We calculated the band gaps of 16 crystals of space group R3m with PBE0, using VASP. The results are shown in the table below. Before these calculations, the crystal structures had been relaxed with PBE+D3(BJ). The mean atomic mass is not a result of the calculations. It follows directly from the chemical formula.

```
crystal,band gap (eV),mean atomic mass (u)
LiHO,7.5,8.0
Al2SeS,2.6,41.2
YAgI2F2,2.5,81.4
Al2TeSe,2.1,65.1
MoS2,2.0,53.4
TaBiC2,1.8,103.5
Mg2AsBr,1.5,50.9
Ga2TeSe,1.4,86.5
InBiTeSe2,1.3,121.9
ScSbTeSe2,1.3,90.5
VBiC2,1.0,71.0
Mg2SbBr,1.0,62.6
BiSb3Te3Se3,0.9,119.4
BiSbTe2Se,0.9,133.0
Bi3SbTe6,0.8,151.4
Bi3SbSe6,0.8,122.3
```

Taking the mean band gap over the 6 crystals that contain antimony gives 1.0 eV. For the remaining crystals, the mean is 2.4 eV. As a rule, crystals with a higher mean atomic mass have a smaller band gap, though the rule does not hold in every case. TaBiC2 does not follow this pattern. Its mean atomic mass of 103.5 u is higher than the 62.6 u of Mg2SbBr, yet its band gap, 1.8 eV, is larger than that of Mg2SbBr (1.0 eV).